The table below lists the band gap and density of 6 crystals that contain fluorine, all calculated with r2SCAN in the unnamed code.

| crystal | structure | band gap (eV) | density (g/cm³) |
|---|---|---|---|
| BaLiF3 | cubic perovskite | 7.400 | 5.29 |
| CaSnF6 | Fm-3m | 6.669 | 3.03 |
| BaCa3Cl4F4 | I4mm | 6.126 | 3.47 |
| KTiTlF6 | P3m1 | 3.959 | 4.86 |
| MoBiF6 | R-3 | 2.268 | 5.37 |
| Ba2Fe2Se2OF2 | I4/mmm | 0.000 | 5.78 |

The band gap tends to run against the density. Crystals whose density is higher mostly show a smaller band gap, though not in every case. The tendency does not hold for BaLiF3 and BaCa3Cl4F4. Here the crystal with the higher density, BaLiF3 (5.29 g/cm³ against 3.47 g/cm³), has the larger band gap: 7.400 eV against 6.126 eV. Compare BaLiF3 and MoBiF6, whose density values, 5.29 g/cm³ and 5.37 g/cm³, nearly coincide. The band gap is 7.400 eV for BaLiF3 and 2.268 eV for MoBiF6, a clear difference.